Results for crystals of space group P4/mmm: Debye temperature, Poisson's ratio and volume per atom

For 11 crystals of space group P4/mmm, the table reports the Debye temperature, Poisson's ratio and volume per atom as calculated with MACE-MPA-0 in MACE.

| crystal | elastic Debye temperature (K) | Poisson's ratio | volume per atom (Å³) |
|---|---|---|---|
| GaCo4Ru3 | 455.62 | 0.294 | 12.5 |
| TiAlCo2 | 505.74 | 0.306 | 12.5 |
| TiGaCo2 | 440.75 | 0.313 | 12.4 |
| Co3Ni | 521.83 | 0.281 | 10.9 |
| VIr | 392.22 | 0.306 | 13.8 |
| Al6Co5Rh | 602.29 | 0.254 | 11.9 |
| AuPd | 207.49 | 0.377 | 16.8 |
| La2NiSiO6 | 588.53 | 0.260 | 11.4 |
| NiCu | 396.31 | 0.316 | 11.5 |
| ZrTiPb2O6 | 439.90 | 0.295 | 13.7 |
| MoTe3O12 | 608.22 | 0.235 | 14.0 |

The Poisson's ratio ranges from 0.235 for MoTe3O12 to 0.377 for AuPd. The Debye temperature and the Poisson's ratio mostly run in opposite directions: a higher Debye temperature usually comes with a lower Poisson's ratio. TiAlCo2 runs against this trend. Its Debye temperature is higher than that of ZrTiPb2O6 (505.74 K against 439.90 K), yet its Poisson's ratio is higher (0.306 against 0.295). Among the crystals that contain oxygen, 3 in number, the Poisson's ratio averages 0.263. Among the rest it averages 0.306.